Below are 12 crystals of three elements. The shear modulus, longitudinal speed of sound and transverse speed of sound shown for them are PET-OMAD-S results from UPET.

```
crystal     structure  shear modulus (GPa)  longitudinal speed of sound (km/s)  transverse speed of sound (km/s)
Hg3SeS2          P3m1                13.86                                3.06                               1.3
LuZnSn   half-Heusler                15.57                                3.09                               1.3
ZnCuS2          P-4m2                17.51                                4.85                               2.0
NaLuS2           R-3m                26.03                                3.87                               2.3
Cu2AgAu        P4/mmm                40.07                                3.93                               1.8
YVAl6            Cmcm                62.00                                6.78                               4.1
YVB4             Pmmm               146.24                                8.61                               5.3
HfWC2          P4/mmm               149.99                                5.84                               3.2
Hf3TiC4         Pm-3m               158.19                                6.32                               3.8
VAlB             Cmcm               158.78                                9.25                               5.9
TaNbN2             Pm               194.86                                6.93                               4.1
WMo3N4           C2/m               200.37                                7.42                               4.2
```

Put the transverse speed of sound next to the longitudinal speed of sound. Where the transverse speed of sound is higher, the longitudinal speed of sound is mostly higher as well. NaLuS2 and ZnCuS2 break the pattern. The transverse speed of sound of NaLuS2 is higher: 2.3 km/s against 2.0 km/s. But its longitudinal speed of sound is lower: 3.87 km/s against 4.85 km/s.